Calculated defect formation energy and maximum shift of a host atom of point defects in crystals that contain magnesium

Below are 18 point defects in crystals that contain magnesium with their defect formation energy and maximum shift of a host atom, as calculated in UPET 0.3.1 with PET-OMat-S.

| crystal | crystal structure | defect | defect formation energy (eV) | max. shift of a host atom (Å) |
|---|---|---|---|---|
| MgZrInC | P-6m2 | Mg-on-In antisite (next to 6 In and 6 Zr), cell of 32 atoms | 0.906 | 0.04 |
| MgCO3 | R-3c | C vacancy, cell of 39 atoms | 9.744 | 0.07 |
| Li2Mg | Cmcm | Li-on-Mg antisite, cell of 36 atoms | -0.040 | 0.07 |
| CaMgNi4 | F-43m | Ni-on-Mg antisite, cell of 24 atoms | 1.498 | 0.08 |
| CaMg2 | P6_3/mmc | Mg-on-Ca antisite, cell of 36 atoms | 0.176 | 0.10 |
| MgBe2As2 | P-3m1 | Be vacancy, cell of 44 atoms | 0.975 | 0.10 |
| MgCd2AsP | P3m1 | Mg vacancy, cell of 29 atoms | 1.749 | 0.17 |
| MgZn5Te3S3 | P3m1 | Zn-on-Te antisite (site 3 of 3), cell of 36 atoms | 2.884 | 0.18 |
| MgSiO3 | R3c | Si-on-Mg antisite, cell of 40 atoms | 5.498 | 0.19 |
| MgSiP2 | I-42d | Mg vacancy, cell of 31 atoms | 3.364 | 0.21 |
| Mg3Pb4Se4S3 | R3m | Pb-on-Mg antisite (site 3 of 3), cell of 42 atoms | 1.581 | 0.23 |
| Mg3As2 | P4_2/nmc | As vacancy (site 2 of 3), cell of 39 atoms | 1.346 | 0.30 |
| MgZnSiGeO6 | R3 | Ge vacancy, cell of 39 atoms | 9.474 | 0.37 |
| Mg2SnBr6 | – | Sn-on-Mg antisite, sheet, cell of 27 atoms | 2.220 | 0.54 |
| MgCdTe2 | R3m | Te vacancy (next to 3 Cd and 1 Mg), cell of 27 atoms | 2.781 | 0.70 |
| Mg2AlIn | P2/m | Al interstitial, cell of 33 atoms | 0.940 | 0.80 |
| LaMgNi4 | F-43m | La vacancy, cell of 23 atoms | 2.563 | 0.81 |
| MgMnCr4Se8 | F-43m | Mg interstitial, cell of 29 atoms | -0.080 | 1.90 |

The defect formation energy ranges from -0.080 eV for the Mg interstitial in MgMnCr4Se8 up to 9.744 eV for the C vacancy in MgCO3. Sorting by defect formation energy does not bring the maximum shift of a host atom into any recognisable order. If we split the table, the 3 crystals that contain oxygen average 8.239 eV in defect formation energy, and the remaining ones 1.524 eV. For the defect energies, atoms are exchanged with the pure elements, and the defects carry no charge.